Calculated defect formation energy and outward shift of the neighbours of point defects in crystals that contain sodium

For this exercise we take 16 point defects in crystals that contain sodium and tabulate their defect formation energy and outward shift of the neighbours. Every value was calculated with PBE, using the unnamed plane-wave code.

```
crystal	crystal structure	defect	defect formation energy (eV)	mean outward shift of neighbours (Å)
NaSb3F10	P6_3	F vacancy (site 2 of 4), cell of 27 atoms	4.61	-0.219
NaLiAg2O2	C2/c	Ag-on-Na antisite, cell of 24 atoms	1.69	-0.074
NaSr2LaTi4O12	P-42m	Ti-on-Sr antisite (20-fold site), cell of 40 atoms	3.42	-0.067
NaAgTe	P4/nmm	Na vacancy, cell of 23 atoms	1.71	-0.042
Na2LiRh3O6	C2/m	Rh-on-Na antisite, cell of 36 atoms	5.03	-0.033
NaAu2	I4_1/amd	Au-on-Na antisite, −0.5% biaxial strain in the (001) plane, cell of 24 atoms	1.77	-0.033
Na2Au2GePb	Cm	Na vacancy (site 2 of 2), cell of 23 atoms	1.24	-0.024
NaLaSeO	R3m	Na vacancy, cell of 27 atoms	2.22	0.024
Na2TaNbO6	R3	O vacancy (site 2 of 2), cell of 39 atoms	5.72	0.089
Na2FeO4	Cmcm	Na vacancy (6-fold site), cell of 27 atoms	3.55	0.091
NaLuSeS	I4_1md	Na-on-Lu antisite, cell of 32 atoms	4.90	0.120
Ba2NaOsO6	Fm-3m	O vacancy, cell of 29 atoms	2.73	0.168
NaLiI6O16	P-4	O vacancy (site 4 of 4), cell of 23 atoms	1.69	0.173
Na2O	antifluorite	Na vacancy, cell of 47 atoms	0.42	0.180
Ba2NaCu2AgO4	P-1	Cu vacancy (8-fold site), cell of 29 atoms	1.17	0.227
RbNaH2O2	Pm	H vacancy (site 2 of 2), cell of 47 atoms	2.76	0.941
```

The highest defect formation energy in the table belongs to the O vacancy in Na2TaNbO6, at 5.72 eV, and the lowest to the Na vacancy in Na2O, at 0.42 eV. In this table there is no clear relation between the defect formation energy and the outward shift of the neighbours. Compare the O vacancy in Ba2NaOsO6 and the H vacancy in RbNaH2O2. Their defect formation energies are nearly equal (2.73 eV and 2.76 eV), whereas the outward shift of the neighbours is 0.168 Å for the one and 0.941 Å for the other. All defects are taken as neutral, with energies referred to atoms exchanged with the pure elements.